For 11 films with (111) faces that contain platinum, the mean nearest-neighbour distance and surface energy were calculated with MACE-MPA-0 using MACE 0.3.16. The values are given below.

<table>
<tr><th>crystal</th><th>crystal structure</th><th>film</th><th>mean nearest-neighbour distance (Å)</th><th>surface energy (J/m²)</th></tr>
<tr><td>PtS2(111)</td><td>Pa-3</td><td>10.1 Å</td><td>2.300</td><td>0.2</td></tr>
<tr><td>Ni3Pt(111)</td><td>Cu3Au type</td><td>6.2 Å</td><td>2.543</td><td>1.8</td></tr>
<tr><td>Fe3Pt(111)</td><td>Cu3Au type</td><td>8.6 Å</td><td>2.596</td><td>1.8</td></tr>
<tr><td>K2PtCl6(111)</td><td>Fm-3m</td><td>17.3 Å</td><td>2.599</td><td>0.1</td></tr>
<tr><td>Cu3Pt(111)</td><td>Cu3Au type</td><td>6.5 Å</td><td>2.612</td><td>1.3</td></tr>
<tr><td>ZnPt3(111)</td><td>Cu3Au type</td><td>6.7 Å</td><td>2.739</td><td>1.4</td></tr>
<tr><td>MnPt3(111)</td><td>Cu3Au type</td><td>15.6 Å</td><td>2.761</td><td>1.7</td></tr>
<tr><td>PdPt3(111)</td><td>Cu3Au type</td><td>4.6 Å</td><td>2.778</td><td>1.6</td></tr>
<tr><td>AuPt3(111)</td><td>Cu3Au type</td><td>6.9 Å</td><td>2.801</td><td>1.3</td></tr>
<tr><td>PtSn2(111)</td><td>fluorite</td><td>11.2 Å</td><td>2.802</td><td>0.5</td></tr>
<tr><td>Pt(111)</td><td>fcc</td><td>20.6 Å</td><td>2.810</td><td>1.7</td></tr>
</table>

A pair with nearly identical mean nearest-neighbour distance is K2PtCl6(111) and Cu3Pt(111), at 2.599 Å and 2.612 Å. Their values of surface energy, 0.1 J/m² and 1.3 J/m², are quite different. Within this table, surface energy cannot be predicted from mean nearest-neighbour distance in any evident way.